Computed with optB88-vdW (SIESTA): density, volume per atom and minimum direct gap for 7 crystals of space group P6_3/mmc.

```
crystal,density (g/cm³),volume per atom (Å³),minimum direct gap (eV)
Na3Sb,2.694,29.39,0.5
Si,2.221,21.00,1.0
Li3Sb,2.964,19.97,1.9
MoS2,4.829,18.35,1.6
BiF5,5.236,16.07,1.4
SbF5,4.022,14.91,3.3
CuScO2,4.519,12.91,2.5
```

The volume per atom and the minimum direct gap tend to move in opposite directions: larger volume per atom, smaller minimum direct gap. Compare Li3Sb and BiF5: the volume per atom of Li3Sb is larger (19.97 Å³ against 16.07 Å³), while its minimum direct gap is larger (1.9 eV against 1.4 eV).